## Bulk modulus, transverse speed of sound and Poisson's ratio of crystals that contain nitrogen

Calculations with PET-OMAD-S in UPET give the bulk modulus, transverse speed of sound and Poisson's ratio of the 11 crystals that contain nitrogen shown in the table.

```json
[
  {"crystal": "GaB2N3", "structure": "Imm2", "bulk modulus (GPa)": 291, "transverse speed of sound (km/s)": 6.7, "Poisson's ratio": 0.19},
  {"crystal": "ZrHfN2", "structure": "I4_1/amd", "bulk modulus (GPa)": 255, "transverse speed of sound (km/s)": 3.7, "Poisson's ratio": 0.26},
  {"crystal": "ScHf2N3", "structure": "Immm", "bulk modulus (GPa)": 235, "transverse speed of sound (km/s)": 3.9, "Poisson's ratio": 0.21},
  {"crystal": "Sc3InN4", "structure": "Cmmm", "bulk modulus (GPa)": 197, "transverse speed of sound (km/s)": 4.8, "Poisson's ratio": 0.23},
  {"crystal": "GaAlN2", "structure": "Pmn2_1", "bulk modulus (GPa)": 189, "transverse speed of sound (km/s)": 4.7, "Poisson's ratio": 0.26},
  {"crystal": "Al3Ga3InN7", "structure": "Cm", "bulk modulus (GPa)": 178, "transverse speed of sound (km/s)": 4.2, "Poisson's ratio": 0.28},
  {"crystal": "YIn4N5", "structure": "I4/m", "bulk modulus (GPa)": 159, "transverse speed of sound (km/s)": 3.5, "Poisson's ratio": 0.25},
  {"crystal": "ScInN2", "structure": "Pna2_1", "bulk modulus (GPa)": 137, "transverse speed of sound (km/s)": 2.8, "Poisson's ratio": 0.36},
  {"crystal": "SiGeSn2N4", "structure": "Pmc2_1", "bulk modulus (GPa)": 125, "transverse speed of sound (km/s)": 3.6, "Poisson's ratio": 0.24},
  {"crystal": "SnN3", "structure": "R-3m", "bulk modulus (GPa)": 99, "transverse speed of sound (km/s)": 2.5, "Poisson's ratio": 0.32},
  {"crystal": "ZnH4SN2", "structure": "P2_1", "bulk modulus (GPa)": 29, "transverse speed of sound (km/s)": 2.6, "Poisson's ratio": 0.25}
]
```

The bulk modulus is highest for GaB2N3 and lowest for ZnH4SN2, at 291 GPa and 29 GPa respectively. As a rule, though not without exception, a crystal with a higher bulk modulus also has a higher transverse speed of sound. An exception: ZrHfN2 has a higher bulk modulus than GaAlN2 (255 GPa and 189 GPa), but the transverse speed of sound of ZrHfN2, 3.7 km/s, is lower than that of GaAlN2, 4.7 km/s.

Calculations of this kind do not show whether all of these crystals can be made. Some of them exist only on paper.